**Computed band gap and effective electron mass for a set of crystals of 5 elements**

The following table reports calculated band gap and effective electron mass for 6 crystals of 5 elements, obtained with rev-vdW-DF2 in VASP. The geometries underlying these results were relaxed with PBEsol in a preceding step. The column for the mean atomic mass contains values derived from the chemical formulae, not from the calculations.

```
crystal             band gap (eV)  mean atomic mass (u)  electron mass (mₑ)
Na2HgSnSe3S (Cm)              0.3                    79                0.13
Li2HgSnSe3S (Cm)              0.9                    75                0.14
Lu4ScAl2GaO12 (R3)            3.9                    53                0.45
Ag2H6SeSO10 (P1)              1.6                    25                0.59
Na2H6SeSO10 (P1)              4.0                    16                0.85
Li2H6SeSO10 (P1)              4.1                    15                0.89
```

Ordered by mean atomic mass, the crystals appear in exactly the opposite sequence to their order by effective electron mass. Values of the effective electron mass span the interval between 0.13 mₑ, found for Na2HgSnSe3S, and 0.89 mₑ, found for Li2H6SeSO10. The 3 crystals that contain hydrogen have a mean effective electron mass of 0.78 mₑ, compared with 0.24 mₑ for the remaining crystals.